Films with (001) faces that contain fluorine and their surface energy, band gap and mean nearest-neighbour distance

The table below lists surface energy, band gap and mean nearest-neighbour distance for 6 films with (001) faces that contain fluorine, all calculated with PBEsol in the unnamed plane-wave code.

\begin{tabular}{lrrrrr}
\hline
crystal & crystal structure & film & surface energy (J/m²) & band gap (eV) & mean nearest-neighbour distance (Å) \\
\hline
SrGeF6(001) & Fm-3m & 12.6 Å & 0.29 & 5.84 & 1.8746 \\
NaMgF3(001) & Pnma & 5.4 Å & 0.62 & 5.67 & 1.9981 \\
KF(001) & rock salt & 10.6 Å & 0.19 & 5.35 & 2.6214 \\
LiAgF4(001) & P2\_1/c & 4.0 Å & 0.22 & 1.69 & 1.8703 \\
Sr2NF(001) & Fd-3m & 13.2 Å & 0.51 & 1.04 & 2.5360 \\
LiCu2F5(001) & Cmcm & 9.7 Å & 0.26 & 0.00 & 1.8801 \\
\hline
\end{tabular}

Between LiCu2F5(001), at 0.00 eV, and SrGeF6(001), at 5.84 eV, lie all other band gaps of the table. In this set, the surface energy does not follow the band gap in any recognizable way.